Mean nearest-neighbour distances across a set of crystals that contain lanthanum

For 10 crystals that contain lanthanum I calculated the mean nearest-neighbour distances with PBEsol, using Quantum ESPRESSO. The results are in the table. Unlike the other columns, the mean atomic mass came from the formula alone.

| crystal | structure | mean nearest-neighbour distance (Å) | mean atomic mass (u) |
|---|---|---|---|
| SrLa | R-3m | 3.82 | 113.27 |
| La4FeCo3Si4 | I-42m | 2.54 | 75.05 |
| La4H3N3 | P2/m | 2.44 | 60.07 |
| La2H2C | I-4m2 | 2.39 | 58.37 |
| LaTaCd2N4 | I-4m2 | 2.20 | 75.09 |
| La4NiO8 | Cmmm | 2.09 | 57.10 |
| La2ScAlO6 | Cm | 2.02 | 44.58 |
| LaNbO4 | I4_1/a | 1.97 | 49.30 |
| LaY3Ta2Nb2O16 | C2 | 1.96 | 50.39 |
| LaSiB12 | P4/mmm | 1.85 | 21.19 |

Crystals with a larger mean nearest-neighbour distance mostly had a higher mean atomic mass as well. La4H3N3 and LaTaCd2N4 did not fit this. The mean nearest-neighbour distance of La4H3N3 was larger (2.44 Å against 2.20 Å), but its mean atomic mass was lower, 60.07 u against 75.09 u. The comparison of La2ScAlO6 with LaY3Ta2Nb2O16 was one more case that did not follow the trend. The mean nearest-neighbour distance was larger for La2ScAlO6, at 2.02 Å compared with 1.96 Å for LaY3Ta2Nb2O16, yet the mean atomic mass of La2ScAlO6 was lower, at 44.58 u compared with 50.39 u. Of all the crystals in the table, SrLa came out with the largest mean nearest-neighbour distance, 3.82 Å, while LaSiB12 came out with the smallest mean nearest-neighbour distance, 1.85 Å.